We calculated the density, formation energy and minimum direct gap for 13 crystals of space group P2_1/m with PBEsol in the unnamed code. The results are given in the table.

| crystal | density (g/cm³) | formation energy (eV/atom) | minimum direct gap (eV) |
|---|---|---|---|
| SrTiO3 | 3.781 | -3.184 | 4.126 |
| BaTiO3 | 4.437 | -3.146 | 4.066 |
| TaNbO5 | 6.071 | -2.787 | 2.766 |
| BaSO3 | 4.523 | -2.281 | 4.279 |
| SbPO4 | 4.415 | -1.911 | 3.776 |
| HfTiS4 | 5.407 | -1.413 | 0.593 |
| CdSO3 | 5.094 | -1.228 | 3.402 |
| HfSi2N4 | 5.632 | -1.223 | 2.265 |
| ZnPbO2 | 7.644 | -1.151 | 1.655 |
| Sc2GaInN4 | 6.183 | -0.970 | 1.371 |
| SrAgBiSe3 | 6.706 | -0.852 | 0.905 |
| Si2CN4 | 3.273 | -0.533 | 2.377 |
| VBiSe4 | 5.178 | -0.321 | 0.820 |

The table showed a tendency for the minimum direct gap to be smaller in crystals whose formation energy was higher. Comparing Si2CN4 with HfTiS4 gave a counterexample. The formation energy of Si2CN4, -0.533 eV/atom, was higher than that of HfTiS4, -1.413 eV/atom, whereas its minimum direct gap, 2.377 eV, was larger than the 0.593 eV found for HfTiS4.